Each of the 10 crystals that contain tungsten below appears with its density, mean nearest-neighbour distance and minimum direct gap, computed with SCAN in VASP.

| crystal | structure | density (g/cm³) | mean nearest-neighbour distance (Å) | minimum direct gap (eV) |
|---|---|---|---|---|
| TiWO5 | I4mm | 4.275 | 1.84 | 1.0 |
| WSnO5 | I4mm | 4.924 | 1.85 | 2.7 |
| ZrWO5 | I4mm | 4.334 | 1.87 | 1.8 |
| SrWO4 | I4_1/a | 6.353 | 1.92 | 4.9 |
| In6WO12 | R-3 | 7.558 | 2.02 | 2.7 |
| Ba2MgWO6 | Fm-3m | 7.243 | 2.14 | 3.3 |
| Ba2CaWO6 | I4/m | 6.676 | 2.14 | 3.3 |
| WSe3 | P-42_1m | 4.567 | 2.29 | 1.1 |
| WSi2 | P6_222 | 10.073 | 2.55 | 0.9 |
| WSi2 | P6_422 | 10.073 | 2.56 | 0.9 |

Averaged over the 7 crystals that contain oxygen, the density is 5.909 g/cm³, compared with 8.238 g/cm³ for the rest. Crystals with a higher density mostly have a larger mean nearest-neighbour distance as well. This does not hold for In6WO12 and WSe3. The density of In6WO12 is higher (7.558 g/cm³ against 4.567 g/cm³), while its mean nearest-neighbour distance is smaller (2.02 Å against 2.29 Å).